# Mean nearest-neighbour distance and density of states near the Fermi level for a set of sheets that contain tantalum

This table gives the mean nearest-neighbour distance and density of states near the Fermi level for 12 sheets that contain tantalum. The values come from calculations with LDA, done in SIESTA.

| crystal | form | mean nearest-neighbour distance (Å) | DOS within 0.2 eV of the Fermi level (states/eV per atom) |
|---|---|---|---|
| TaNbO4 | single layer | 2.014 | 0.52 |
| TaWS4 | 2 layers | 2.411 | 0.31 |
| TaPtSeS3 | single layer | 2.414 | 0.63 |
| TaS2 | 3 layers | 2.443 | 0.72 |
| TaSnS4 | single layer | 2.466 | 0.41 |
| TaSnSe2S2 | single layer | 2.507 | 0.40 |
| TaSe2 | 2 layers | 2.582 | 0.66 |
| TaInPI | single layer | 2.585 | 0.51 |
| TaSnSe4 | 3 layers | 2.593 | 0.41 |
| HfTaSe4 | 3 layers | 2.597 | 0.38 |
| TaSbSe4 | 3 layers | 2.600 | 0.31 |
| TaTe2 | single layer | 2.779 | 1.02 |

The data give no clear trend between the mean nearest-neighbour distance and the density of states near the Fermi level. The mean nearest-neighbour distance is almost equal for TaWS4 (2.411 Å) and TaPtSeS3 (2.414 Å). The density of states near the Fermi level, however, is 0.31 states/eV per atom for TaWS4 and 0.63 states/eV per atom for TaPtSeS3.